Band gaps of crystals that contain antimony

The table lists the band gaps of 7 crystals that contain antimony, calculated with G0W0@LDA in ABINIT. Structures were not relaxed with the method used here but earlier, with LDA. One column is not a calculated result: the mean atomic mass, which is fixed by the formula.

```
crystal             band gap (eV)  mean atomic mass (u)
AlSb (zinc blende)           1.57                    74
CuSbBr4 (P2/m)               1.39                    84
Al2InSb3 (P3m1)              1.11                    89
K3Sb (Fm-3m)                 1.79                    60
CuSbI4 (P2/m)                0.94                   115
GaAlSb2 (P3m1)               0.69                    85
InAlSb2 (P-4m2)              1.20                    96
```

On the whole, the mean atomic mass is lower where the band gap is larger. Compare InAlSb2 with GaAlSb2. The band gap of InAlSb2 is larger (1.20 eV against 0.69 eV), while its mean atomic mass is higher (96 u against 85 u). For the band gap, the extremes are K3Sb at 1.79 eV and GaAlSb2 at 0.69 eV.